**Films that contain sulfur: ionisation energy, electron affinity and band gap**

The values of ionisation energy, electron affinity and band gap shown here for 8 films that contain sulfur were obtained from calculations with LDA, run in CP2K. The crystal structures used here had been relaxed beforehand with HSE06.

| crystal | crystal structure | film | ionisation energy (eV) | electron affinity (eV) | band gap (eV) |
|---|---|---|---|---|---|
| Zn2Cd3Te3S2(11-20) | R3m | 4.3 Å | 5.820 | 3.584 | 2.236 |
| YS2(010) | C2/m | 4.3 Å | 5.537 | 3.706 | 1.832 |
| Bi2SO2(100) | Pnnm | 7.6 Å | 5.259 | 3.772 | 1.488 |
| Mg2CdSeS2(010) | Cmc2_1 | 10.7 Å | 6.274 | 4.099 | 2.175 |
| Zn3HgS4(11-20) | P3m1 | 5.8 Å | 6.171 | 4.160 | 2.011 |
| Cd3Hg2SeS4(100) | I-4m2 | 4.2 Å | 5.684 | 4.197 | 1.488 |
| Ag2SnSeS2(100) | Cmc2_1 | 6.1 Å | 5.938 | 4.372 | 1.566 |
| AlAgHg2S4(100) | I-42m | 11.5 Å | 6.320 | 5.217 | 1.103 |

Of all the entries, Zn2Cd3Te3S2(11-20) reaches the largest band gap and AlAgHg2S4(100) the smallest, with 2.236 eV and 1.103 eV respectively. On the whole, band gap and electron affinity move in opposite directions here: where the band gap is larger, the electron affinity is mostly smaller. The tendency does not hold for Mg2CdSeS2(010) and YS2(010). Although the band gap of Mg2CdSeS2(010) is larger (2.175 eV compared with 1.832 eV), its electron affinity of 4.099 eV is larger than the 3.706 eV of YS2(010). The 3 crystals that contain cadmium have a mean band gap of 1.966 eV, compared with 1.600 eV for the others.